For 10 crystals that contain sulfur, the elastic constant C11, elastic constant C13 and Young's modulus were computed at the PBE level with VASP. The table gives the results.

| crystal | C11 (GPa) | C13 (GPa) | Young's modulus (GPa) |
|---|---|---|---|
| Ba2S3 (I4_1md) | 59 | 28 | 33 |
| Mg3Cd3Se5S (P3m1) | 68 | 32 | 42 |
| Cd5Te2S3 (I-4m2) | 72 | 39 | 41 |
| MnHgS2 (P3m1) | 76 | 39 | 42 |
| Pb2TeS (P4/mmm) | 78 | 10 | 65 |
| CdHgS2 (P-4m2) | 81 | 47 | 45 |
| Cd4HgS5 (R3m) | 82 | 36 | 46 |
| Pb2SeS (R-3m) | 86 | 37 | 72 |
| MgZn4S5 (R3m) | 108 | 38 | 76 |
| Zn4CdS5 (I-4m2) | 112 | 55 | 75 |

No crystal in the table exceeds the Young's modulus of MgZn4S5, and none falls below that of Ba2S3. As the Young's modulus grows, the elastic constant C11 tends to grow with it, though not in every case. Mg3Cd3Se5S and Cd5Te2S3 go against this tendency. Mg3Cd3Se5S has the higher Young's modulus (42 GPa against 41 GPa), yet its elastic constant C11, 68 GPa, is lower than that of Cd5Te2S3, 72 GPa.